**Films that contain gallium and their calculated band gap and mean nearest-neighbour distance**

This table gathers calculated values of the band gap and mean nearest-neighbour distance for 6 films that contain gallium. All of them come from PBE calculations run in the unnamed code.

```
crystal             crystal structure    film  band gap (eV)  mean nearest-neighbour distance (Å)
Al3Ga2(010)                      C2/m  10.3 Å          0.000                               2.8013
GaBi(100)                      P4/nmm   9.3 Å          0.000                               2.8837
Al2Ga2Sb3As(11-20)                R3m   6.5 Å          0.153                               2.6057
Ga2InSbAs2(11-20)                P3m1   6.4 Å          0.408                               2.5406
GaP(110)                  zinc blende   7.8 Å          1.302                               2.3570
AlGaIn2P4(11-20)                 P3m1   8.1 Å          1.776                               2.4182
```

Comparing the columns shows that a smaller mean nearest-neighbour distance mostly accompanies a larger band gap, even if the pattern has exceptions. The comparison between AlGaIn2P4(11-20) and GaP(110) departs from this pattern, since AlGaIn2P4(11-20) has the larger band gap, 1.776 eV against 1.302 eV, while its mean nearest-neighbour distance is larger, 2.4182 Å against 2.3570 Å.